Band gaps of selected crystals that contain nitrogen

Calculation setup: B3LYP, code VASP. The table gives band gaps for 11 crystals that contain nitrogen. Structures were not relaxed at this level but taken from an LDA relaxation. Mean atomic mass is fixed by composition and is listed for reference, not as a result.

```
crystal    structure  band gap (eV)  mean atomic mass (u)
Si3N4           P31c           6.74                    20
Si5GeN8          I-4           5.72                    23
Zr2SiN4           Pm           3.39                    38
ScAl2InN4       Pmmm           3.55                    34
Ge2SiN4           Pm           5.12                    33
HfSi5N8          I-4           5.33                    31
ZrSi5N8          I-4           5.23                    25
SiC2N4            Pm           4.54                    15
Si2GeN4          R3m           4.51                    26
Hf2SiN4           Pm           3.75                    63
Sc3InN4         Pmmm           2.13                    38
```

Band gap ranges from 2.13 eV for Sc3InN4 to 6.74 eV for Si3N4. As band gap goes up, mean atomic mass mostly goes down: entries with a larger band gap usually show a lower mean atomic mass. Compare HfSi5N8 with SiC2N4: band gap 5.33 eV against 4.54 eV, so HfSi5N8 has the larger band gap. Its mean atomic mass, 31 u, is still higher than the 15 u of SiC2N4.